# Log entry: formation energy and density of crystals of space group I4/mmm

Calculated values, MACE-MPA-0 in MACE 0.3.16: formation energy and density for 16 crystals of space group I4/mmm, one row per crystal. The mean atomic mass is fixed by the formula, so it is not part of the calculated results.

```json
[
  {"crystal": "KMn2As2", "formation energy (eV/atom)": -0.35, "density (g/cm³)": 4.664, "mean atomic mass (u)": 59.76},
  {"crystal": "YSc2InN4", "formation energy (eV/atom)": -1.28, "density (g/cm³)": 5.711, "mean atomic mass (u)": 43.71},
  {"crystal": "LaScSb", "formation energy (eV/atom)": -0.89, "density (g/cm³)": 5.876, "mean atomic mass (u)": 101.88},
  {"crystal": "LaN2", "formation energy (eV/atom)": -0.93, "density (g/cm³)": 6.202, "mean atomic mass (u)": 55.64},
  {"crystal": "Ti2Nb2CN3", "formation energy (eV/atom)": -1.22, "density (g/cm³)": 6.777, "mean atomic mass (u)": 41.95},
  {"crystal": "Al3Ru2", "formation energy (eV/atom)": -0.70, "density (g/cm³)": 6.823, "mean atomic mass (u)": 56.62},
  {"crystal": "Zr4HfO10", "formation energy (eV/atom)": -3.49, "density (g/cm³)": 6.875, "mean atomic mass (u)": 46.89},
  {"crystal": "Ba4ZrHf2TiO12", "formation energy (eV/atom)": -3.41, "density (g/cm³)": 7.059, "mean atomic mass (u)": 61.87},
  {"crystal": "Hf3Nb2Se10", "formation energy (eV/atom)": -0.74, "density (g/cm³)": 7.326, "mean atomic mass (u)": 100.73},
  {"crystal": "Ba2SrHf4SnO12", "formation energy (eV/atom)": -3.29, "density (g/cm³)": 7.918, "mean atomic mass (u)": 69.35},
  {"crystal": "Mn5Fe3", "formation energy (eV/atom)": 0.01, "density (g/cm³)": 8.514, "mean atomic mass (u)": 55.28},
  {"crystal": "Lu5YAl2N2", "formation energy (eV/atom)": -0.99, "density (g/cm³)": 8.552, "mean atomic mass (u)": 104.57},
  {"crystal": "YMnBi2", "formation energy (eV/atom)": -0.28, "density (g/cm³)": 9.017, "mean atomic mass (u)": 140.45},
  {"crystal": "Co2Rh2Ru", "formation energy (eV/atom)": 0.07, "density (g/cm³)": 10.820, "mean atomic mass (u)": 84.95},
  {"crystal": "NdAu2Ge2", "formation energy (eV/atom)": -0.54, "density (g/cm³)": 10.857, "mean atomic mass (u)": 136.69},
  {"crystal": "LiAu8", "formation energy (eV/atom)": -0.16, "density (g/cm³)": 16.576, "mean atomic mass (u)": 175.86}
]
```

Crystals with a higher mean atomic mass mostly have a higher density as well, though not in every case. Compare LaScSb and Mn5Fe3. The mean atomic mass of LaScSb is higher (101.88 u against 55.28 u), and still its density is lower (5.876 g/cm³ against 8.514 g/cm³). For LaScSb the volume per atom is 28.79 Å³, against 10.78 Å³ for Mn5Fe3. This is why LaScSb is less dense, even with its heavier atoms. Not all of these crystals are known to be makeable. Calculations like these cannot settle that, and some exist only on paper.